The following table gives the maximum zone-centre phonon frequency without LO shift, Grüneisen parameter and heat capacity at 300 K of 9 crystals of two elements. The values are results of PBEsol calculations carried out in VASP.

```
crystal,"max. phonon at Γ, no LO shift (cm⁻¹)",Grüneisen parameter at 300 K,isobaric heat capacity at 300 K (J/(K·mol of atoms))
SiS2 (I-42d),540.39,0.5,21
OsP4 (P2_1/c),520.51,1.2,20
SrSn (Cmcm),151.28,1.4,25
TiAl2 (Cmmm),357.83,1.5,22
FeSe2 (Pa-3),313.50,1.6,23
V3Au (Pm-3n),238.44,1.7,25
YIn (CsCl type),133.59,1.8,25
Cr3Sn (Pm-3n),299.95,1.9,24
LaZn5 (P6/mmm),219.32,1.9,25
```

On the whole, the maximum zone-centre phonon frequency without LO shift is lower where the heat capacity at 300 K is higher. The tendency fails for SiS2 relative to OsP4: the heat capacity at 300 K is higher for SiS2 (21 J/(K·mol of atoms), as against 20 J/(K·mol of atoms)), whereas the maximum zone-centre phonon frequency without LO shift is higher (540.39 cm⁻¹, as against 520.51 cm⁻¹).